## Longitudinal speed of sound, formation energy and elastic constant C12 of crystals of two elements

The table below gives the longitudinal speed of sound, formation energy and elastic constant C12 of 12 crystals of two elements. I calculated all values with MACE-MPA-0 in MACE.

```
crystal             longitudinal speed of sound (km/s)  formation energy (eV/atom)  C12 (GPa)
Al2S3 (R-3c)                                     7.602                     -1.0058         74
V2Mo (cubic Laves)                               6.323                      0.0078        171
TiMo2 (CdI2 type)                                6.066                     -0.1435        154
Fe2Ni3 (R-3m)                                    5.737                     -0.0066        116
Fe5Ni4 (I4/mmm)                                  5.451                     -0.0092         78
NiMo2 (I4/mcm)                                   5.447                      0.0587        244
CoCu (P4/nmm)                                    5.109                      0.1130        117
Nb15Sn (Pm-3m)                                   4.895                     -0.0375        133
AuRh3 (Cu3Au type)                               4.826                      0.1814        167
AlSb (zinc blende)                               4.591                     -0.1683         42
AgPt3 (Cu3Au type)                               3.820                      0.0555        162
SrHg (CsCl type)                                 2.585                     -0.5341         17
```

The elastic constant C12 ranges from 17 GPa for SrHg to 244 GPa for NiMo2. Where one crystal has a higher elastic constant C12 than another, its formation energy is in most cases higher too. V2Mo does not fit this tendency: its elastic constant C12 is higher than that of CoCu (171 GPa against 117 GPa), yet its formation energy is lower (0.0078 eV/atom against 0.1130 eV/atom). Crystals that contain molybdenum, of which there are 3, average 190 GPa in elastic constant C12, while the others average 101 GPa.